**Films with (110) faces and their work function, mean nearest-neighbour distance and density of states near the Fermi level**

Below are work function, mean nearest-neighbour distance and density of states near the Fermi level of 17 films with (110) faces, calculated with PBE using CP2K.

```
crystal          crystal structure                     film  work function (eV)  mean nearest-neighbour distance (Å)  DOS within 0.2 eV of the Fermi level (states/eV per atom)
ZnNi(110)                   P4/mmm                    5.8 Å                4.52                                2.476                                                        0.5
Mo(110)                          –   9 Å, Mo at the surface                4.82                                2.688                                                        1.0
W5Si5Ge3C2(110)                  –   12 Å, C at the surface                4.51                                2.293                                                        0.5
Ta(110)                        bcc                    7.0 Å                4.97                                2.807                                                        1.4
Nb(110)                        bcc                   18.7 Å                4.58                                2.829                                                        1.4
HfNbCN(110)                 P4/mmm                    4.5 Å                2.93                                2.154                                                        0.4
NiSi(110)                     Pmmn                    8.9 Å                4.82                                2.318                                                        0.3
NbC(110)               zinc blende                    8.5 Å                3.99                                2.051                                                        0.4
Ru(110)                        fcc                    8.0 Å                4.35                                2.575                                                        1.3
TaNbC2(110)                 P4/mmm                    4.4 Å                3.46                                2.136                                                        0.4
CoSi2(110)                fluorite                   11.4 Å                4.90                                2.314                                                        0.5
YAuPb(110)            half-Heusler                    7.1 Å                4.04                                2.954                                                        0.9
ZnNi2Hg(110)                     –   8 Å, Hg at the surface                4.51                                2.520                                                        0.6
AlNi(110)                        –   8 Å, Al at the surface                4.62                                2.451                                                        0.5
Al2NiCu(110)                P4/mmm                   10.2 Å                4.63                                2.497                                                        0.4
NiPtSi(110)                  I-4m2                    9.8 Å                5.00                                2.374                                                        0.5
Li(110)                          –  11 Å, Li at the surface                3.04                                3.021                                                        0.5
```

At the top of the range in mean nearest-neighbour distance stands Li(110) with 3.021 Å. At the bottom stands NbC(110) with 2.051 Å. Crystals with a higher density of states near the Fermi level mostly have a larger mean nearest-neighbour distance as well. The trend does not hold for W5Si5Ge3C2(110) and Al2NiCu(110). Although the density of states near the Fermi level of W5Si5Ge3C2(110) is higher (0.5 states/eV per atom versus 0.4 states/eV per atom), its mean nearest-neighbour distance is smaller (2.293 Å versus 2.497 Å).